## Computed formation energy and volume per atom of crystals of space group Cm that contain sulfur

For 17 crystals of space group Cm that contain sulfur, the table gives the formation energy and volume per atom that GPAW 26.7.0 yields at the r2SCAN level. We derive the mean atomic mass from the formula, not from the calculations.

| crystal | mean atomic mass (u) | formation energy (eV/atom) | volume per atom (Å³) |
|---|---|---|---|
| KPH2SO3 | 19 | -1.60 | 14.3 |
| Mg2TeS | 52 | -1.31 | 27.7 |
| Ti5Se3S | 56 | -1.24 | 17.7 |
| Hf2Sn2SeS7 | 75 | -1.09 | 23.9 |
| Zr2Sn2SeS7 | 60 | -1.09 | 24.2 |
| Zn5SeS4 | 53 | -0.97 | 20.0 |
| Zn2SeS | 60 | -0.92 | 21.0 |
| Na4SeS5 | 33 | -0.82 | 21.7 |
| Zn3HgSe2S2 | 77 | -0.72 | 22.6 |
| Cd2TeS | 96 | -0.65 | 29.8 |
| Cd3Te2S | 104 | -0.61 | 31.5 |
| ZnPb3Se2S2 | 114 | -0.60 | 31.6 |
| Ge2BiSbS5 | 71 | -0.26 | 24.9 |
| Ge2Sb2S5 | 61 | -0.22 | 24.8 |
| Sn2Sb2Te3S2 | 103 | -0.18 | 31.7 |
| Ge2Bi2Te4S | 123 | -0.10 | 32.8 |
| GeSb2Te2S2 | 91 | -0.09 | 30.6 |

Of all entries, Ge2Bi2Te4S has the largest volume per atom, at 32.8 Å³, and KPH2SO3 has the smallest, at 14.3 Å³. A larger volume per atom tends to go with a higher mean atomic mass in this set. One exception involves Mg2TeS and Zn3HgSe2S2. The volume per atom of Mg2TeS is larger (27.7 Å³ against 22.6 Å³), but its mean atomic mass is lower (52 u against 77 u). For the 6 crystals that contain tellurium, the mean volume per atom is 30.7 Å³, while the remaining crystals average 22.4 Å³.